# Crystals that contain niobium compared by shear modulus, formation energy and bulk modulus

Below you will find 9 crystals that contain niobium, each with its shear modulus, formation energy and bulk modulus. These numbers were calculated, not measured: the method is PET-MAD-S 1.6, and the program is UPET 0.3.1.

<table>
<tr><th>crystal</th><th>structure</th><th>shear modulus (GPa)</th><th>formation energy (eV/atom)</th><th>bulk modulus (GPa)</th></tr>
<tr><td>TaNb</td><td>CsCl type</td><td>26.08</td><td>-0.01</td><td>121</td></tr>
<tr><td>Zr2Ta3NbSn2</td><td>Pm</td><td>49.86</td><td>-0.18</td><td>129</td></tr>
<tr><td>Ti3Nb2Al3</td><td>P6_3/mcm</td><td>55.74</td><td>-0.30</td><td>116</td></tr>
<tr><td>NbNF</td><td>Cmmm</td><td>74.93</td><td>-1.68</td><td>187</td></tr>
<tr><td>TaNbN</td><td>P1</td><td>99.20</td><td>-1.06</td><td>230</td></tr>
<tr><td>Nb3Al2WC2</td><td>P3m1</td><td>126.53</td><td>-0.47</td><td>187</td></tr>
<tr><td>HfTi2NbN4</td><td>P2/m</td><td>130.20</td><td>-1.76</td><td>245</td></tr>
<tr><td>NbW2SiGe5</td><td>Cm</td><td>139.17</td><td>-0.05</td><td>162</td></tr>
<tr><td>Nb2VC3</td><td>Immm</td><td>158.06</td><td>-0.63</td><td>253</td></tr>
</table>

Crystals with a higher bulk modulus mostly have a lower formation energy. Here is one case that does not fit: the bulk modulus is 162 GPa for NbW2SiGe5 and 116 GPa for Ti3Nb2Al3, while the formation energy is -0.05 eV/atom for NbW2SiGe5 and -0.30 eV/atom for Ti3Nb2Al3, so NbW2SiGe5 has the higher formation energy of the two. Here is one more case that breaks the pattern. The bulk modulus is higher for Nb2VC3 (253 GPa) than for NbNF (187 GPa), yet the formation energy of Nb2VC3, -0.63 eV/atom, is higher than the -1.68 eV/atom found for NbNF.